## The distance to the site's neighbours and density of states near the Fermi level of indium-doped crystals

This table collects the calculated distance to the site's neighbours and density of states near the Fermi level of 6 indium-doped crystals. All values come from HSE06 calculations carried out in the unnamed code.

| crystal | crystal structure | defect | mean distance to neighbours (Å) | DOS within 0.4 eV of the Fermi level (states/eV per atom) |
|---|---|---|---|---|
| Al | I4/mmm | In-doped, cell of 36 atoms | 2.9310 | 0.3 |
| AlNi | CsCl type | In-doped, cell of 32 atoms | 2.6749 | 0.3 |
| Ta5Si3 | I4/mcm | In-doped, cell of 32 atoms | 2.8524 | 0.3 |
| ZrN | rock salt | In-doped, cell of 32 atoms | 2.2843 | 0.3 |
| CoSi2 | fluorite | In-doped, cell of 48 atoms | 2.6155 | 0.2 |
| Au5Sn | R32 | In-doped, cell of 24 atoms | 2.9958 | 0.2 |

Within this set of crystals, the density of states near the Fermi level cannot be read off from the distance to the site's neighbours. At 2.9958 Å, the distance to the site's neighbours of In-doped Au5Sn is the largest in the table. The distance to the site's neighbours of In-doped ZrN, at 2.2843 Å, is the smallest.